## Table: mean nearest-neighbour distance and elastic constant C12 for crystals of space group P3m1

We ran PET-OMAD-S calculations in UPET 0.3.1 on 18 crystals of space group P3m1 and collected their mean nearest-neighbour distance and elastic constant C12 in the table below. Unlike the other columns, the mean atomic mass is simply worked out from the formula.

```
crystal      mean nearest-neighbour distance (Å)  mean atomic mass (u)  C12 (GPa)
Ge2SnPb3                                  2.7619                   148      28.23
CdPbSe2                                   2.7058                   119      28.79
AlInBi2                                   2.7963                   140      29.43
ZnCd2Te3                                  2.7217                   112      30.58
BeCd2TeSe2                                2.4568                    87      36.12
Mg3Pb3SeS5                                2.7388                    78      37.74
Zn2CdHgS4                                 2.3926                    72      49.69
Zn3BeS4                                   2.2344                    42      56.77
Al3Ga5As5N3                               2.1650                    53      66.02
ZrTa3Al2C2                                2.3484                    89      84.25
NbSi7C8                                   1.9024                    24     105.43
Si7SnC8                                   1.8995                    26     107.75
ScAl2Ga3N6                                1.9346                    33     121.66
MoGeC2                                    1.9787                    48     133.04
ZrMoN2                                    2.2066                    54     160.67
AlWCN                                     1.9522                    59     176.48
Ti2NbW3N6                                 2.1541                    69     197.43
AlMoN2                                    1.8982                    38     208.66
```

If you sort by mean nearest-neighbour distance, you will see the elastic constant C12 fall as the mean nearest-neighbour distance rises for most of the crystals, though not for every one. An exception to watch for is Ti2NbW3N6. Its mean nearest-neighbour distance of 2.1541 Å is above the 1.8995 Å of Si7SnC8, and still its elastic constant C12 (197.43 GPa) is higher than that of Si7SnC8 (107.75 GPa). The mean elastic constant C12 is 155.15 GPa among the 6 crystals that contain nitrogen and 60.65 GPa among the rest.